For 12 sulfur-doped crystals, the substitution energy and density of states near the Fermi level are given in the following table. The values were obtained from calculations with r2SCAN+D3(BJ) in VASP 6.6.1.

\begin{tabular}{lrrrr}
\hline
crystal & crystal structure & defect & substitution energy (eV) & DOS within 0.4 eV of the Fermi level (states/eV per atom) \\
\hline
TaSe2 & R3m & S-doped, cell of 24 atoms & -0.6 & 0.489 \\
Hf3WSe8 & Pmm2 & S-doped, cell of 24 atoms & -0.5 & 0.325 \\
Bi3Se4 & R-3m & S-doped, cell of 28 atoms & 0.0 & 0.351 \\
TiSe2 & CdI2 type & S-doped, cell of 27 atoms & -0.4 & 0.275 \\
ZrHfTeSe3 & P3m1 & S-doped, cell of 24 atoms & -1.3 & 0.114 \\
Sb8Se3 & R-3m & S-doped, cell of 33 atoms & 0.0 & 0.150 \\
ZrTiTe4 & P2/m & S-doped, cell of 24 atoms & -1.1 & 0.374 \\
In3Se4 & R-3m & S-doped, cell of 28 atoms & -0.2 & 0.169 \\
CdSn5O6 & Pmm2 & S-doped, cell of 24 atoms & 2.4 & 0.094 \\
ZrHfTe2Se2 & P2/m & S-doped, cell of 24 atoms & -1.3 & 0.116 \\
AuSe & C2/m & S-doped, cell of 24 atoms & -0.1 & 0.124 \\
HfTaSe4 & P-3m1 & S-doped, cell of 24 atoms & -0.6 & 0.324 \\
\hline
\end{tabular}

The substitution energy does not follow the density of states near the Fermi level in any clear way for the crystals listed here. Neutral defects are assumed, and the defect energies are calculated for atoms exchanged with the pure elements.